The table below lists defect formation energy and gap between filled and empty levels for 11 point defects in crystals that contain tellurium, calculated with r2SCAN in VASP 6.6.1.

\begin{tabular}{lrrrr}
\hline
crystal & crystal structure & defect & defect formation energy (eV) & gap between filled and empty levels (eV) \\
\hline
MgZn2Te3 & Cm & Mg vacancy (site 1 of 2), cell of 35 atoms & 3.81 & 0.000 \\
InTlTe2 & I4/mcm & Te interstitial, cell of 33 atoms & 1.73 & 0.583 \\
Pb7TeSe5S & R3m & Se vacancy (site 2 of 5), cell of 41 atoms & 2.57 & 0.674 \\
MgCd4Te4Se & Cm & Kr interstitial, cell of 31 atoms & 2.81 & 1.240 \\
SnPb4Te3Se2 & R3m & Pb vacancy (site 2 of 4), cell of 29 atoms & 1.85 & 0.000 \\
Zn3Te2Se & P3m1 & Se-on-Te antisite (site 1 of 2), cell of 24 atoms & -0.51 & 1.122 \\
MgZn6Te7 & R3m & Zn vacancy (site 6 of 6), cell of 41 atoms & 2.72 & 0.000 \\
ZnCdTe2 & R3m & Te vacancy (next to 1 Cd and 3 Zn), cell of 27 atoms & 2.95 & 1.575 \\
Cs2MnTe2 & Ibam & H interstitial, cell of 31 atoms & 1.07 & 1.586 \\
Bi4Sb2Te9 & – & Bi-on-Te antisite (next to 3 Bi), sheet, cell of 30 atoms & 1.20 & 0.000 \\
SnTe & rock salt & Cu interstitial, cell of 33 atoms & 1.43 & 0.000 \\
\hline
\end{tabular}

No clear link between defect formation energy and gap between filled and empty levels appears in these data. Defect energies are given for neutral defects, with atoms exchanged with the pure elements.